### The density of states near the Fermi level and defect formation energy of point defects in crystals that contain silicon

Each row of the table is one of 17 point defects in crystals that contain silicon, with its density of states near the Fermi level and defect formation energy as obtained from PBEsol calculations in Quantum ESPRESSO.

```
crystal    crystal structure                                                                    defect  DOS within 0.4 eV of the Fermi level (states/eV per atom)  defect formation energy (eV)
Ni3Si             Cu3Au type                                       Si-on-Ni antisite, cell of 32 atoms                                                      0.506                          -0.6
NbSi2                 P6_222                                          O interstitial, cell of 28 atoms                                                      0.295                          -0.3
HfSi2                   Cmcm                      Si vacancy (next to 6 Hf and 2 Si), cell of 29 atoms                                                      0.240                           0.1
Ni2Si                   Pnma                                Ni vacancy (site 1 of 2), cell of 23 atoms                                                      0.418                           0.4
TiPd2WSi4             P4/mmm                                               W vacancy, cell of 31 atoms                                                      0.468                           0.8
PdPt3Si4                  Pm                                Si vacancy (site 2 of 4), cell of 31 atoms                                                      0.228                           1.0
TiPdSi2               Pmn2_1                                       Pd-on-Ti antisite, cell of 32 atoms                                                      0.425                           1.3
ZrCuSi2               P4/nmm                                       Zr-on-Cu antisite, cell of 32 atoms                                                      0.351                           1.5
MoSi2                 I4/mmm                                              Mo vacancy, cell of 26 atoms                                                      0.141                           2.2
TaSiC2                P6_3mc                          Si-on-C antisite (4-fold site), cell of 32 atoms                                                      0.349                           2.6
YTaCu2Si4               P4mm                                       Cu-on-Ta antisite, cell of 32 atoms                                                      0.371                           2.9
BaSrSi4                I-4m2                                              Sr vacancy, cell of 29 atoms                                                      0.378                           3.8
WSiGe                   I4mm                                        Ge-on-W antisite, cell of 27 atoms                                                      0.247                           4.0
CoNiSi4               P4/mmm  Si interstitial, −1% biaxial strain in the (001) plane, cell of 25 atoms                                                      0.216                           4.2
ZrCuSiAs              P4/nmm                                              Zr vacancy, cell of 31 atoms                                                      0.275                           4.2
Ti5Si3              P6_3/mcm                                       Ti-on-Si antisite, cell of 32 atoms                                                      0.805                           4.6
WSi4C5                   R3m                                Si vacancy (site 2 of 4), cell of 39 atoms                                                      0.246                           6.8
```

Knowing the defect formation energy of a crystal in this set says little about its density of states near the Fermi level. If only the 3 crystals that contain tungsten are considered, the mean defect formation energy is 3.9 eV. The remaining crystals give a mean of 2.0 eV. At 6.8 eV, the defect formation energy of the Si vacancy in WSi4C5 is the highest in this set, while the Si-on-Ni antisite in Ni3Si has the lowest defect formation energy, -0.6 eV.